Mean nearest-neighbour distance, density and band gap in a set of crystals of space group Imm2 that contain phosphorus

For 20 crystals of space group Imm2 that contain phosphorus the calculated mean nearest-neighbour distance, density and band gap are given below. The calculations used r2SCAN and were run in VASP 6.6.1. The mean atomic mass column comes from the formulas, not from the calculations.

| crystal | mean nearest-neighbour distance (Å) | density (g/cm³) | mean atomic mass (u) | band gap (eV) |
|---|---|---|---|---|
| TaNbP2 | 2.531 | 8.800 | 84 | 0.0 |
| Ga4InSb3P2 | 2.481 | 5.192 | 82 | 0.3 |
| AlIn4Sb3P2 | 2.661 | 5.070 | 91 | 0.3 |
| Ga5Sb3P2 | 2.457 | 5.139 | 78 | 0.5 |
| Al2B3As2P3 | 2.112 | 3.468 | 33 | 0.5 |
| B5SbAs2P2 | 2.048 | 4.710 | 39 | 0.6 |
| Ga3SbAsP | 2.462 | 5.084 | 73 | 0.7 |
| Ga3P2N | 2.103 | 4.668 | 48 | 0.7 |
| B3SbP2 | 2.000 | 4.426 | 36 | 0.7 |
| Ga5SbAs2P2 | 2.440 | 4.958 | 68 | 0.8 |
| Al3SbP2 | 2.416 | 3.167 | 44 | 1.0 |
| Al4GaSb3P2 | 2.515 | 3.935 | 60 | 1.0 |
| Ga2BP3 | 2.112 | 3.950 | 41 | 1.0 |
| Al3Sb2P | 2.479 | 3.760 | 59 | 1.1 |
| Al5SbAs2P2 | 2.447 | 3.372 | 47 | 1.2 |
| AlIn2AsP2 | 2.444 | 4.419 | 66 | 1.5 |
| Al5AsP4 | 2.377 | 2.647 | 33 | 1.8 |
| Al2GaAsP2 | 2.387 | 3.402 | 43 | 1.8 |
| Al3Ga2AsP4 | 2.377 | 3.339 | 42 | 1.8 |
| Al2InP3 | 2.392 | 3.286 | 44 | 1.8 |

Crystals with a higher mean atomic mass tend to have a larger mean nearest-neighbour distance as well, though not in every case. For Ga5Sb3P2 and Al4GaSb3P2 the order is different: Ga5Sb3P2 has the higher mean atomic mass (78 u versus 60 u), while its mean nearest-neighbour distance (2.457 Å) is smaller than that of Al4GaSb3P2 (2.515 Å). Of all entries, AlIn4Sb3P2 shows the largest mean nearest-neighbour distance (2.661 Å) and B3SbP2 the smallest (2.000 Å). The series B5SbAs2P2 2.048 Å, Al5SbAs2P2 2.447 Å, Ga5SbAs2P2 2.440 Å shows no steady trend in the mean nearest-neighbour distance down the group.